The following table gives the degree of spin polarisation near the Fermi level, density of states near the Fermi level and maximum atomic spin moment for 14 crystals that contain vanadium. These values come from r2SCAN+rVV10 calculations carried out in VASP. All structures used here were relaxed beforehand with PBE. Unlike the other columns, the mean atomic mass is derived from the formula rather than calculated.

```json
[
  {"crystal": "VPtSi (P-62m)", "mean atomic mass (u)": 91, "degree of spin polarisation (%)": 7, "DOS within 0.2 eV of the Fermi level (states/eV per atom)": 0.539, "max. spin moment of an atom (μB)": 1.5},
  {"crystal": "VWN2 (P4/mmm)", "mean atomic mass (u)": 66, "degree of spin polarisation (%)": 12, "DOS within 0.2 eV of the Fermi level (states/eV per atom)": 0.607, "max. spin moment of an atom (μB)": 1.9},
  {"crystal": "VMoSe4 (Cmmm)", "mean atomic mass (u)": 77, "degree of spin polarisation (%)": 17, "DOS within 0.2 eV of the Fermi level (states/eV per atom)": 0.699, "max. spin moment of an atom (μB)": 1.4},
  {"crystal": "HfVSi (half-Heusler)", "mean atomic mass (u)": 86, "degree of spin polarisation (%)": 29, "DOS within 0.2 eV of the Fermi level (states/eV per atom)": 0.401, "max. spin moment of an atom (μB)": 2.9},
  {"crystal": "VRuSi (P-62m)", "mean atomic mass (u)": 60, "degree of spin polarisation (%)": 35, "DOS within 0.2 eV of the Fermi level (states/eV per atom)": 0.807, "max. spin moment of an atom (μB)": 1.1},
  {"crystal": "VGe2B (R3m)", "mean atomic mass (u)": 52, "degree of spin polarisation (%)": 41, "DOS within 0.2 eV of the Fermi level (states/eV per atom)": 0.499, "max. spin moment of an atom (μB)": 2.8},
  {"crystal": "VWO4 (Cmmm)", "mean atomic mass (u)": 50, "degree of spin polarisation (%)": 74, "DOS within 0.2 eV of the Fermi level (states/eV per atom)": 0.287, "max. spin moment of an atom (μB)": 1.8},
  {"crystal": "TaVSe4 (Cmmm)", "mean atomic mass (u)": 91, "degree of spin polarisation (%)": 77, "DOS within 0.2 eV of the Fermi level (states/eV per atom)": 0.520, "max. spin moment of an atom (μB)": 1.9},
  {"crystal": "NbVO4 (Cmmm)", "mean atomic mass (u)": 35, "degree of spin polarisation (%)": 89, "DOS within 0.2 eV of the Fermi level (states/eV per atom)": 0.403, "max. spin moment of an atom (μB)": 1.7},
  {"crystal": "RbVCuN2 (P-4m2)", "mean atomic mass (u)": 46, "degree of spin polarisation (%)": 99, "DOS within 0.2 eV of the Fermi level (states/eV per atom)": 0.261, "max. spin moment of an atom (μB)": 1.1},
  {"crystal": "TaVO4 (Cmmm)", "mean atomic mass (u)": 49, "degree of spin polarisation (%)": 100, "DOS within 0.2 eV of the Fermi level (states/eV per atom)": 0.341, "max. spin moment of an atom (μB)": 1.8},
  {"crystal": "ZrHfVO6 (P3m1)", "mean atomic mass (u)": 46, "degree of spin polarisation (%)": 100, "DOS within 0.2 eV of the Fermi level (states/eV per atom)": 0.312, "max. spin moment of an atom (μB)": 1.1},
  {"crystal": "VHI (P6_3/mmc)", "mean atomic mass (u)": 60, "degree of spin polarisation (%)": 100, "DOS within 0.2 eV of the Fermi level (states/eV per atom)": 0.812, "max. spin moment of an atom (μB)": 2.6},
  {"crystal": "TiVO4 (Cmmm)", "mean atomic mass (u)": 27, "degree of spin polarisation (%)": 100, "DOS within 0.2 eV of the Fermi level (states/eV per atom)": 0.437, "max. spin moment of an atom (μB)": 1.0}
]
```

The mean degree of spin polarisation near the Fermi level is 24 % among the 3 crystals that contain silicon and 74 % among the rest. Where the degree of spin polarisation near the Fermi level is higher, the mean atomic mass is usually lower. Compared with VWN2, TaVSe4 has a higher degree of spin polarisation near the Fermi level (77 % against 12 %) but a higher mean atomic mass (91 u against 66 u), contrary to the trend. A second exception is found for VHI and NbVO4. VHI has the higher degree of spin polarisation near the Fermi level of the two (100 % against 89 %), yet its mean atomic mass is higher than that of NbVO4 (60 u against 35 u).